Using PySCF 2.15.1 with LDA, minimum direct gaps were computed for 10 crystals of space group Pm, and these values make up the table below. Before these calculations, all structures were relaxed with a different method, r2SCAN+D3(BJ). Only the mean atomic mass was obtained without calculation, simply from the formula.

```
crystal    mean atomic mass (u)  minimum direct gap (eV)
W2SeS3                       90                     1.63
W4Se3S5                      94                     1.33
W2Mo2Se7S                    95                     1.20
ZrHfSn2S8                    64                     1.08
Mo2TeSe2S                    85                     0.96
ZrSeS2                       59                     0.75
ZrPtSe2S2                    85                     0.66
As3PS6                       45                     0.54
ZrTiS6                       41                     0.52
As3PSe6                      73                     0.17
```

If the rows are compared pairwise, the one with the higher mean atomic mass usually also has the larger minimum direct gap. Against the tendency, ZrPtSe2S2 combines a higher mean atomic mass than ZrHfSn2S8 (85 u against 64 u) with a minimum direct gap that is smaller (0.66 eV against 1.08 eV). Of all entries, W2SeS3 shows the largest minimum direct gap (1.63 eV), while As3PSe6 shows the smallest (0.17 eV).